## Crystals of four elements: calculated density and mean nearest-neighbour distance

For 14 crystals of four elements, the density and mean nearest-neighbour distance listed here were calculated with PET-MAD-S 1.6, using UPET. Only the mean atomic mass was not calculated, since it follows directly from the formula.

| crystal | structure | density (g/cm³) | mean atomic mass (u) | mean nearest-neighbour distance (Å) |
|---|---|---|---|---|
| CaMgCuS3 | P-62c | 3.0 | 37 | 2.3811 |
| Cs2NaAlF6 | Fm-3m | 4.5 | 43 | 2.1428 |
| YSc2In3N6 | Cm | 6.7 | 51 | 2.2876 |
| CdGeCS | Pmm2 | 5.3 | 57 | 2.1234 |
| HfTiW2O8 | Pmmm | 8.8 | 60 | 1.9821 |
| LaCuSO | P4/nmm | 6.2 | 63 | 2.3772 |
| ZrHf2SnS8 | I-42m | 5.5 | 69 | 2.4817 |
| HfTaMoC3 | P-3m1 | 12.1 | 82 | 2.2255 |
| ZrHf3C2N2 | Pm | 11.5 | 85 | 2.2860 |
| KSr2AsI2 | P-6m2 | 3.9 | 91 | 3.3093 |
| Cd4TeSe2S | Pmm2 | 5.4 | 96 | 2.6298 |
| SrPd2SbAs | I4mm | 7.6 | 99 | 2.7486 |
| HgSnPbSe3 | P3m1 | 7.9 | 127 | 2.9519 |
| CdAu2SiTe4 | I-42m | 7.0 | 131 | 2.6385 |

At the top of the range in mean nearest-neighbour distance stands KSr2AsI2 with 3.3093 Å, while HfTiW2O8, with 1.9821 Å, sits at the bottom. In general, a larger mean nearest-neighbour distance goes together with a higher mean atomic mass, though not in every case. An exception appears with CaMgCuS3 and HfTiW2O8. Although CaMgCuS3 has the larger mean nearest-neighbour distance (2.3811 Å against 1.9821 Å), its mean atomic mass of 37 u is lower than the 60 u of HfTiW2O8. Calculations of this kind do not show whether all of these crystals can be made, and some of them exist only on paper.